Tabulated band gaps for crystals of space group R3m

Here we turn to 9 crystals of space group R3m. Their band gaps, as listed in the table, come from calculations with HSEsol performed in VASP 6.6.1. The structures used here are those obtained from a preceding relaxation with PBEsol. Strictly speaking, the mean atomic mass is not an outcome of the calculations but a consequence of the composition given by the formula.

| crystal | mean atomic mass (u) | band gap (eV) |
|---|---|---|
| B2PN | 16.65 | 0.911 |
| GaAlP2 | 39.66 | 2.123 |
| CrCuS2 | 44.92 | 1.079 |
| K4ZnAsP | 46.81 | 1.488 |
| B2SbAs | 54.58 | 1.236 |
| GaAl3As4 | 56.29 | 1.988 |
| CaScTlN2 | 63.49 | 2.607 |
| Zn2TeS | 72.60 | 1.173 |
| Zn3Hg2Se3S2 | 89.84 | 0.688 |

Ordering the crystals by mean atomic mass does not bring any clear order into their values of band gap. Of the crystals listed, CaScTlN2 has the largest band gap, at 2.607 eV, and Zn3Hg2Se3S2 the smallest, at 0.688 eV. The 3 crystals that contain sulfur have a mean band gap of 0.980 eV, compared with 1.726 eV for the rest.